Table of Poisson's ratio, volume per atom, maximum zone-centre phonon frequency without LO shift and shear modulus for crystals of space group P2/m

Here we compare 14 crystals of space group P2/m. For each one the table gives the Poisson's ratio, volume per atom, maximum zone-centre phonon frequency without LO shift and shear modulus. The values come from PET-OMat-S+D3(BJ) calculations in UPET 0.3.1.

\begin{tabular}{lrrrr}
\hline
crystal & Poisson's ratio & volume per atom (Å³) & max. phonon at Γ, no LO shift (cm⁻¹) & shear modulus (GPa) \\
\hline
Sb4Te5Se & 0.27 & 30.9 & 172 & 15.40 \\
TaAsBr8 & 0.25 & 29.8 & 249 & 9.29 \\
Sc7InN8 & 0.21 & 11.4 & 652 & 145.09 \\
PtSnS4 & 0.23 & 19.8 & 337 & 31.34 \\
ScAgCl4 & 0.32 & 24.6 & 316 & 6.25 \\
ZrHf2TiS8 & 0.23 & 20.8 & 344 & 29.49 \\
MgPb3I8 & 0.29 & 39.7 & 216 & 6.73 \\
TaPBr8 & 0.24 & 28.8 & 258 & 10.10 \\
ScAgBr4 & 0.30 & 28.0 & 262 & 7.87 \\
MgCdCl4 & 0.29 & 23.7 & 300 & 10.13 \\
MgZnCl4 & 0.27 & 21.7 & 331 & 13.88 \\
ScAgI4 & 0.29 & 33.8 & 232 & 8.87 \\
ZrSnS4 & 0.26 & 22.3 & 332 & 22.75 \\
ZrSn3S8 & 0.25 & 22.5 & 336 & 22.63 \\
\hline
\end{tabular}

The table shows a trend. The maximum zone-centre phonon frequency without LO shift is usually lower in crystals whose volume per atom is larger. MgZnCl4 has a volume per atom of 21.7 Å³ and a maximum zone-centre phonon frequency without LO shift of 331 cm⁻¹. ZrSn3S8 has a larger volume per atom, 22.5 Å³. Its maximum zone-centre phonon frequency without LO shift, 336 cm⁻¹, is nonetheless higher. This pair goes against the trend. Sb4Te5Se shows the lowest maximum zone-centre phonon frequency without LO shift, 172 cm⁻¹. Sc7InN8 shows the highest, 652 cm⁻¹.